Computed bulk modulus and Poisson's ratio of selected crystals of space group Pm-3m

The bulk modulus and Poisson's ratio of 9 crystals of space group Pm-3m were obtained from PBEsol calculations performed with VASP 6.6.1 and are collected in the table.

| crystal | bulk modulus (GPa) | Poisson's ratio |
|---|---|---|
| Ge4Te3Se | 58 | 0.19 |
| Sr3CdO4 | 101 | 0.25 |
| Sr3CaS4 | 55 | 0.23 |
| SrB6 | 152 | 0.20 |
| Sc4Sb3P | 77 | 0.27 |
| CaB6 | 153 | 0.27 |
| TiTa3C4 | 329 | 0.21 |
| Na4H3Cl | 24 | 0.21 |
| Ti3TaC4 | 289 | 0.21 |

No clear relation between the Poisson's ratio and the bulk modulus is apparent in this table.